For 13 crystals that contain zinc I have computed the density, Drude plasma energy and volume per atom with r2SCAN, using the unnamed plane-wave code. The results are collected in the table below. Unlike the other columns, the mean atomic mass requires no calculation of the kind described here, since it is fixed by the formula.

| crystal | structure | density (g/cm³) | Drude plasma energy (eV) | volume per atom (Å³) | mean atomic mass (u) |
|---|---|---|---|---|---|
| ZnAu | CsCl type | 13.954 | 9.642 | 15.6 | 131 |
| Zn2CuPd | P4/mmm | 9.438 | 8.148 | 13.2 | 75 |
| ZnNiCu2 | P4/mmm | 9.061 | 5.975 | 11.5 | 63 |
| ZnGa2 | fluorite | 6.324 | 9.227 | 17.9 | 68 |
| MgZn2Cu | P4/mmm | 6.201 | 8.022 | 14.6 | 55 |
| CaZn5 | P6/mmm | 5.965 | 6.349 | 17.0 | 61 |
| SrZn3Ga | I4mm | 5.848 | 5.859 | 20.1 | 71 |
| Y3Zn2Cu | P4/mmm | 5.797 | 3.898 | 22.0 | 77 |
| La2ZnSi | Amm2 | 5.772 | 2.167 | 26.7 | 93 |
| MgZnSn | half-Heusler | 5.340 | 4.411 | 21.6 | 69 |
| Sc2ZnGa | P4/mmm | 5.053 | 3.953 | 18.5 | 56 |
| SrZnSi | P6_3/mmc | 4.206 | 1.732 | 23.8 | 60 |
| Sr3ZnO | Pm-3m | 4.165 | 3.112 | 27.5 | 69 |

Looking down the table, I see that the crystals with a higher density mostly show a higher Drude plasma energy too. I note an exception in ZnNiCu2 and MgZn2Cu. Although ZnNiCu2 has a higher density (9.061 g/cm³) than MgZn2Cu (6.201 g/cm³), its Drude plasma energy of 5.975 eV is lower than the 8.022 eV found for MgZn2Cu.